## Table of density, elastic constant C11, elastic constant C33 and transverse speed of sound for crystals of space group I-4

The table lists density, elastic constant C11, elastic constant C33 and transverse speed of sound for 6 crystals of space group I-4, all calculated at the r2SCAN level with the unnamed plane-wave code.

| crystal | density (g/cm³) | C11 (GPa) | C33 (GPa) | transverse speed of sound (km/s) |
|---|---|---|---|---|
| MgGaInTe4 | 4.998 | 40 | 41 | 1.8 |
| MnGaInTe4 | 5.322 | 42 | 42 | 1.7 |
| GaInAg2Te4 | 5.838 | 57 | 56 | 1.6 |
| GaInAg2Se4 | 5.619 | 69 | 64 | 1.7 |
| GaInAg2S4 | 4.761 | 80 | 74 | 1.9 |
| Zn2SiSnP4 | 4.026 | 128 | 128 | 3.5 |

Ranking the crystals by elastic constant C33 gives the same sequence as ranking them by elastic constant C11, entry for entry. At 128 GPa, the elastic constant C33 of Zn2SiSnP4 is the highest in the set, while MgGaInTe4 sits at the bottom with 41 GPa.

Each step down the group decreases the elastic constant C33, as the series shows: GaInAg2S4 74 GPa, GaInAg2Se4 64 GPa, GaInAg2Te4 56 GPa. Averaged over the 3 crystals that contain tellurium, the elastic constant C33 is 46 GPa, against 89 GPa for the rest.